Crystals that contain titanium: density and mean nearest-neighbour distance

Here are calculated density and mean nearest-neighbour distance for 19 crystals that contain titanium. The calculations were done with PBEsol in Quantum ESPRESSO 7.5. The mean atomic mass is not a calculated result. It follows from the formula.

```
crystal              mean atomic mass (u)  density (g/cm³)  mean nearest-neighbour distance (Å)
Ti2SnO6 (C222)                         34            2.749                               1.8145
Li2TiO3 (Immm)                         18            3.577                               1.9711
NaTi2O4 (Imm2)                         26            3.609                               1.9429
ZrTiO4 (Cm)                            34            4.242                               1.9081
ZrTi3Si8 (Amm2)                        38            4.376                               2.4984
Li2TiCoO4 (P2/m)                       23            4.486                               1.9793
Ti2SiGeO8 (Imm2)                       27            4.727                               1.8394
TiZnO3 (R-3)                           32            5.233                               1.8993
TiWO5 (Pmn2_1)                         45            5.647                               1.8101
TiCdN2 (I-42d)                         47            5.720                               2.0014
TiCrN2 (Imma)                          32            5.968                               2.0606
ZrTiCN (P4/mmm)                        41            6.175                               2.2013
HfTi5C2N2 (C2)                         47            6.635                               2.0944
Ti2InN (P6_3/mmc)                      56            6.656                               2.2967
BaSrHfTiO6 (P4/mmm)                    55            6.881                               2.1458
Ti3CoPd2Ge3 (Amm2)                     70            8.010                               2.4635
Ti2SnPb3O9 (P4mm)                      65            8.354                               2.0386
TiTa2NbC4 (Cmmm)                       69           10.677                               2.1923
TiNi2Au (Heusler)                      91           11.498                               2.5707
```

Crystals with a larger mean nearest-neighbour distance mostly have a higher density as well, though not in every case. ZrTi3Si8 does not fit the trend. Compared with Ti2SnPb3O9, its mean nearest-neighbour distance is larger (2.4984 Å against 2.0386 Å), while its density is lower (4.376 g/cm³ against 8.354 g/cm³). Li2TiO3 and TiWO5 likewise do not fit. Of the two, Li2TiO3 has the larger mean nearest-neighbour distance, 1.9711 Å as opposed to 1.8101 Å, yet I get a density of 3.577 g/cm³ for Li2TiO3, which is lower than the 5.647 g/cm³ of TiWO5. With almost equal mean nearest-neighbour distances, 2.2013 Å for ZrTiCN and 2.1923 Å for TiTa2NbC4, the two still differ clearly in density: 6.175 g/cm³ against 10.677 g/cm³.